**Calculated Debye temperature, longitudinal speed of sound and volume per atom of crystals of space group P4mm**

This table gives the Debye temperature, longitudinal speed of sound and volume per atom of 10 crystals of space group P4mm as calculated with MACE-MPA-0 in MACE.

```
crystal     elastic Debye temperature (K)  longitudinal speed of sound (km/s)  volume per atom (Å³)
BaZrAl4Au4                          196.1                                 3.5                 20.74
K2Ca2AsP                            220.7                                 4.0                 31.90
SrZrAl4Pd4                          239.2                                 4.4                 18.71
Th2SbIO2                            297.2                                 4.5                 21.65
Ta5Co11                             355.6                                 5.0                 12.77
Fe3CoNiPt                           377.2                                 5.1                 12.52
NiRuSiGe                            306.7                                 5.3                 12.66
MnCoNi9Pt                           460.1                                 5.8                 11.56
Mg2ZnCdO4                           443.7                                 5.8                 11.10
Sr2ZrHfO6                           429.4                                 6.0                 14.57
```

Of all crystals in the table, K2Ca2AsP has the largest volume per atom, at 31.90 Å³, and Mg2ZnCdO4 the smallest, at 11.10 Å³. As a rule, where the volume per atom is larger, the Debye temperature is lower. The tendency does not hold for Sr2ZrHfO6 compared with NiRuSiGe. With 14.57 Å³ its volume per atom is larger than the 12.66 Å³ of NiRuSiGe, while its Debye temperature of 429.4 K is higher than 306.7 K. For the 3 crystals that contain nickel, the volume per atom averages 12.25 Å³. The others average 18.78 Å³.